**Gap between filled and empty levels and distance to the site's neighbours for a set of tellurium-doped crystals**

Each row holds one of 15 tellurium-doped crystals, together with its gap between filled and empty levels and distance to the site's neighbours. The values come from r2SCAN+rVV10 calculations run in the unnamed code.

```
crystal      crystal structure                      defect  gap between filled and empty levels (eV)  mean distance to neighbours (Å)
GaSb               zinc blende  Te-doped, cell of 32 atoms                                     0.000                           2.9905
GaP                zinc blende  Te-doped, cell of 54 atoms                                     0.000                           2.6339
InSe                  P6_3/mmc  Te-doped, cell of 32 atoms                                     0.872                           2.8010
SiC                       P3m1  Te-doped, cell of 40 atoms                                     0.000                           2.1285
GeO2                    rutile  Te-doped, cell of 24 atoms                                     0.952                           2.0911
HfS2                 CdI2 type  Te-doped, cell of 27 atoms                                     1.537                           2.6199
Cu3AsS4                 Pmn2_1  Te-doped, cell of 32 atoms                                     0.000                           2.5155
Ga3In3SbAs5               P3m1  Te-doped, cell of 48 atoms                                     0.000                           2.7940
B                         R-3m  Te-doped, cell of 48 atoms                                     0.000                           2.2139
In3Sb2As                  Imm2  Te-doped, cell of 30 atoms                                     0.000                           2.9275
HfS3                    P2_1/m  Te-doped, cell of 32 atoms                                     1.167                           2.8391
CaP                      P-62m  Te-doped, cell of 36 atoms                                     0.000                           2.7377
Cs2SnCl6                 Fm-3m  Te-doped, cell of 36 atoms                                     2.648                           2.5535
HfSe2                CdI2 type  Te-doped, cell of 27 atoms                                     1.002                           2.7584
Ge                    P6_3/mmc  Te-doped, cell of 72 atoms                                     0.000                           2.7275
```

At the top end of the distance to the site's neighbours range stands Te-doped GaSb with 2.9905 Å. The bottom end is Te-doped GeO2 with 2.0911 Å. No clear connection between gap between filled and empty levels and distance to the site's neighbours can be seen in these data. For the crystals that contain antimony, 3 in number, the mean distance to the site's neighbours is 2.9040 Å. The rest come to 2.5517 Å.